Below are formation energy and mean nearest-neighbour distance of 13 crystals that contain indium, calculated with PET-OMAD-S+D3(BJ) using UPET 0.3.1. The mean atomic mass follows directly from each formula and is not a result of the calculations.

| crystal | structure | formation energy (eV/atom) | mean nearest-neighbour distance (Å) | mean atomic mass (u) |
|---|---|---|---|---|
| YSc3InN5 | Cm | −1.6933 | 2.2084 | 40.86 |
| ScAl4InN6 | Cm | −1.3091 | 1.9134 | 29.31 |
| Sc2GaInN4 | P4mm | −1.1192 | 2.1368 | 41.31 |
| YInN2 | R-3m | −1.0042 | 2.3533 | 57.94 |
| Sc2GaIn2N5 | R3m | −0.8897 | 2.2094 | 45.93 |
| ScAlIn2N4 | Cm | −0.8292 | 1.9917 | 44.70 |
| CuInS2 | I-42d | −0.5525 | 2.3081 | 60.62 |
| InAlN2 | P-6m2 | −0.4727 | 2.0467 | 42.45 |
| Al3InAs2P2 | Fmm2 | −0.3551 | 2.3948 | 50.94 |
| NaSrIn3P4 | P-43m | −0.2411 | 2.6176 | 64.33 |
| Al3In5P4N4 | P3m1 | −0.1856 | 2.1849 | 52.19 |
| GaIn2As3 | Imm2 | −0.1646 | 2.4900 | 87.35 |
| AlInSbAs | Ima2 | −0.0931 | 2.5467 | 84.62 |

- As a rule, the entries with a higher mean atomic mass are also those with a higher formation energy.
- YInN2 and InAlN2 go against this: YInN2 has the higher mean atomic mass of the two (57.94 u against 42.45 u), yet its formation energy is lower, −1.0042 eV/atom against −0.4727 eV/atom.
- The tendency also fails for CuInS2 and Al3InAs2P2. Although CuInS2 has the higher mean atomic mass of the two (60.62 u versus 50.94 u), its formation energy is lower: −0.5525 eV/atom against −0.3551 eV/atom.

Calculations of this kind do not show whether all of these crystals can be made, and some exist only on paper.